**Crystals of space group I4/mmm and their density and volume per atom**

Below, the table shows the density and volume per atom of 7 crystals of space group I4/mmm, as we calculate them with MACE-MPA-0 in MACE.

<table>
<tr><th>crystal</th><th>density (g/cm³)</th><th>volume per atom (Å³)</th></tr>
<tr><td>MnCo5Pt2</td><td>12.2</td><td>12.549</td></tr>
<tr><td>HfF2</td><td>9.7</td><td>12.303</td></tr>
<tr><td>Ni2Cu3</td><td>8.9</td><td>11.530</td></tr>
<tr><td>CeRu2Si2</td><td>7.7</td><td>17.231</td></tr>
<tr><td>BaPd2As2</td><td>7.7</td><td>21.656</td></tr>
<tr><td>ZnPb2Se3</td><td>6.9</td><td>28.541</td></tr>
<tr><td>CaMnBiAs</td><td>6.3</td><td>24.932</td></tr>
</table>

The largest volume per atom we find is that of ZnPb2Se3, 28.541 Å³, and the smallest volume per atom is that of Ni2Cu3, 11.530 Å³. Most crystals follow one pattern here: the larger the volume per atom, the lower the density. MnCo5Pt2 does not follow this trend. Its volume per atom is larger than that of Ni2Cu3 (12.549 Å³ against 11.530 Å³), but its density is higher (12.2 g/cm³ against 8.9 g/cm³). In MnCo5Pt2 each atom has more room than in Ni2Cu3, but the atoms are heavier, at 92.47 u on average against 61.60 u. Density is mean atomic mass divided by volume per atom, so the greater mass makes MnCo5Pt2 the denser of the two. The volume per atom is almost the same for MnCo5Pt2 (12.549 Å³) and HfF2 (12.303 Å³). Their densities, 12.2 g/cm³ and 9.7 g/cm³, are clearly different.